Here are the calculated maximum zone-centre phonon frequency without LO shift, band gap, minimum optical phonon frequency and mean nearest-neighbour distance of 10 crystals that contain mercury. Method: PBE+D3, run in SIESTA 5.4.2.

```
crystal             max. phonon at Γ, no LO shift (cm⁻¹)  band gap (eV)  min. optical phonon at Γ (cm⁻¹)  mean nearest-neighbour distance (Å)
HgTe (P3_221)                                      171.6            0.2                             22.5                                 2.80
ZnHg2Te3 (Imm2)                                    183.6            0.0                             18.8                                 2.73
ZnHgSe2 (P3m1)                                     228.2            0.2                             20.8                                 2.51
Ba2ZnHgO4 (P4/mmm)                                 587.2            0.0                             52.6                                 2.19
MgHgS2 (P-4m2)                                     371.4            1.3                             55.7                                 2.48
Mg2CdHg2S5 (I-4m2)                                 365.1            1.1                             22.5                                 2.50
MgHgI4 (P-4m2)                                     318.9            2.0                             16.5                                 2.82
MgHgS2 (R3m)                                       342.6            0.9                             49.5                                 2.48
CdHgS2 (P-4m2)                                     295.2            0.4                             30.4                                 2.53
MgZnHgTe3 (P3m1)                                   269.1            0.7                             21.3                                 2.74
```

A larger mean nearest-neighbour distance tends to go with a lower minimum optical phonon frequency. HgTe and ZnHgSe2 break the trend. With 2.80 Å, the mean nearest-neighbour distance of HgTe is larger than the 2.51 Å of ZnHgSe2. The minimum optical phonon frequency of HgTe is higher, though: 22.5 cm⁻¹ against 20.8 cm⁻¹. These calculations do not show whether all of these crystals can be made. Some exist only on paper.